Overview of the calculated mean nearest-neighbour distance and formation energy of crystals of space group Pm

For 9 crystals of space group Pm, the mean nearest-neighbour distance and formation energy were calculated with PBE using VASP, and the results are given in the table. The mean atomic mass is not a result of the calculations but follows directly from the chemical formula.

| crystal | mean atomic mass (u) | mean nearest-neighbour distance (Å) | formation energy (eV/atom) |
|---|---|---|---|
| TiNiIr2Si4 | 75.4 | 2.35 | -0.408 |
| Al3Ga2InN6 | 34.9 | 1.93 | -0.791 |
| MgMnTeO | 55.7 | 2.30 | -0.957 |
| Mg6Al3BS12 | 28.3 | 2.24 | -1.173 |
| Ni8Si3Ge | 52.2 | 2.33 | -0.486 |
| Ga4In2As5P | 76.2 | 2.48 | -0.302 |
| Sc2Sb2Te5Se | 105.0 | 2.88 | -0.727 |
| Ta4Nb2CN5 | 82.6 | 2.09 | -1.057 |
| YScGaN3 | 40.9 | 2.18 | -1.109 |

A broad positive relation between mean nearest-neighbour distance and formation energy is seen: the crystals with a larger mean nearest-neighbour distance mostly show a higher formation energy. The tendency does not hold for Mg6Al3BS12 and Al3Ga2InN6. With a mean nearest-neighbour distance of 2.24 Å, Mg6Al3BS12 exceeds Al3Ga2InN6 (1.93 Å), but its formation energy, -1.173 eV/atom, is lower than that of Al3Ga2InN6, -0.791 eV/atom. The mean nearest-neighbour distance is largest for Sc2Sb2Te5Se (2.88 Å) and smallest for Al3Ga2InN6 (1.93 Å). Nearly matching mean nearest-neighbour distances (2.30 Å and 2.33 Å) are found for MgMnTeO and Ni8Si3Ge, yet their formation energies of -0.957 eV/atom and -0.486 eV/atom are clearly distinct.